The bulk modulus, volume per atom and Debye temperature of 18 crystals that contain nickel follow. They were calculated with the unnamed plane-wave code, using PBEsol.

```json
[
  {"crystal": "Li3Co4Ni2Ge3", "structure": "Imm2", "bulk modulus (GPa)": 167, "volume per atom (Å³)": 10.64, "elastic Debye temperature (K)": 537.6},
  {"crystal": "Sc3Al3Ga2Ni", "structure": "P-62m", "bulk modulus (GPa)": 104, "volume per atom (Å³)": 16.71, "elastic Debye temperature (K)": 534.9},
  {"crystal": "Fe3Ni", "structure": "Cu3Au type", "bulk modulus (GPa)": 179, "volume per atom (Å³)": 10.51, "elastic Debye temperature (K)": 512.2},
  {"crystal": "VNi4Mo", "structure": "Pmmm", "bulk modulus (GPa)": 248, "volume per atom (Å³)": 11.46, "elastic Debye temperature (K)": 492.5},
  {"crystal": "AlNiRh", "structure": "P3m1", "bulk modulus (GPa)": 198, "volume per atom (Å³)": 12.64, "elastic Debye temperature (K)": 472.9},
  {"crystal": "Al2Ni5Pt", "structure": "I4/mmm", "bulk modulus (GPa)": 210, "volume per atom (Å³)": 11.62, "elastic Debye temperature (K)": 465.4},
  {"crystal": "ZrTiNi2Ge2", "structure": "P-4m2", "bulk modulus (GPa)": 155, "volume per atom (Å³)": 15.55, "elastic Debye temperature (K)": 464.8},
  {"crystal": "Al2NiS4", "structure": "C2/m", "bulk modulus (GPa)": 91, "volume per atom (Å³)": 15.93, "elastic Debye temperature (K)": 461.5},
  {"crystal": "TiAlNiRh", "structure": "P4mm", "bulk modulus (GPa)": 188, "volume per atom (Å³)": 13.20, "elastic Debye temperature (K)": 412.8},
  {"crystal": "NiCu3", "structure": "Cu3Au type", "bulk modulus (GPa)": 184, "volume per atom (Å³)": 11.03, "elastic Debye temperature (K)": 383.3},
  {"crystal": "TaNiSi", "structure": "half-Heusler", "bulk modulus (GPa)": 203, "volume per atom (Å³)": 14.72, "elastic Debye temperature (K)": 382.2},
  {"crystal": "NiPdSi2", "structure": "Pmm2", "bulk modulus (GPa)": 179, "volume per atom (Å³)": 12.68, "elastic Debye temperature (K)": 370.3},
  {"crystal": "Ti6CoNi2W3", "structure": "Cmmm", "bulk modulus (GPa)": 189, "volume per atom (Å³)": 14.30, "elastic Debye temperature (K)": 351.1},
  {"crystal": "ZnNiRu2", "structure": "P4/mmm", "bulk modulus (GPa)": 243, "volume per atom (Å³)": 12.63, "elastic Debye temperature (K)": 330.3},
  {"crystal": "InNi2Au", "structure": "P4/mmm", "bulk modulus (GPa)": 171, "volume per atom (Å³)": 14.15, "elastic Debye temperature (K)": 319.0},
  {"crystal": "SrTiNiAs2", "structure": "I-4m2", "bulk modulus (GPa)": 72, "volume per atom (Å³)": 19.54, "elastic Debye temperature (K)": 288.1},
  {"crystal": "Ni2SnBi", "structure": "P-6m2", "bulk modulus (GPa)": 117, "volume per atom (Å³)": 17.71, "elastic Debye temperature (K)": 283.0},
  {"crystal": "MgNi2Te3", "structure": "P6_322", "bulk modulus (GPa)": 82, "volume per atom (Å³)": 20.14, "elastic Debye temperature (K)": 221.8}
]
```

The volume per atom and the bulk modulus tend to move in opposite directions. A larger volume per atom usually comes with a lower bulk modulus. An exception: TaNiSi has a larger volume per atom than Li3Co4Ni2Ge3 (14.72 Å³ against 10.64 Å³). Its bulk modulus is higher all the same (203 GPa against 167 GPa). ZnNiRu2 and Fe3Ni form a further exception. With 12.63 Å³, ZnNiRu2 has a larger volume per atom than Fe3Ni with 10.51 Å³. But the bulk modulus of ZnNiRu2 is higher: 243 GPa for ZnNiRu2, 179 GPa for Fe3Ni. MgNi2Te3 has the largest volume per atom in the table, 20.14 Å³. Fe3Ni has the smallest volume per atom, 10.51 Å³.